Density of states near the Fermi level, lattice parameter a and density for crystals of space group Pmmm that contain silicon

We calculated the density of states near the Fermi level, lattice parameter a and density of 9 crystals of space group Pmmm that contain silicon with LDA, using GPAW, and the results are listed below.

| crystal | DOS within 0.2 eV of the Fermi level (states/eV per atom) | a (Å) | density (g/cm³) |
|---|---|---|---|
| HfTiSi2 | 0.48 | 3.70 | 7.7 |
| ZrTiSi2 | 0.51 | 3.72 | 5.2 |
| HfTi3Si4 | 0.53 | 3.63 | 6.2 |
| ZrWSi2 | 0.55 | 3.45 | 8.9 |
| TaVSi2 | 0.58 | 3.35 | 8.7 |
| Ti3TaSi2Ge2 | 0.61 | 3.58 | 7.4 |
| Ti3NbSi2Ge2 | 0.61 | 3.58 | 6.1 |
| Ti3VSi2Ge2 | 0.66 | 3.52 | 5.8 |
| TiVSi2 | 0.68 | 3.38 | 4.9 |

The largest lattice parameter a in the table belongs to ZrTiSi2 (3.72 Å). The smallest lattice parameter a belongs to TaVSi2 (3.35 Å). Crystals with a higher density of states near the Fermi level tend to have a smaller lattice parameter a, though not in every case. Compare Ti3VSi2Ge2 with TaVSi2: Ti3VSi2Ge2 has a higher density of states near the Fermi level (0.66 states/eV per atom versus 0.58 states/eV per atom), and still its lattice parameter a of 3.52 Å is larger than the 3.35 Å of TaVSi2. The mean lattice parameter a is 3.42 Å for the 3 crystals that contain vanadium and 3.61 Å for all others.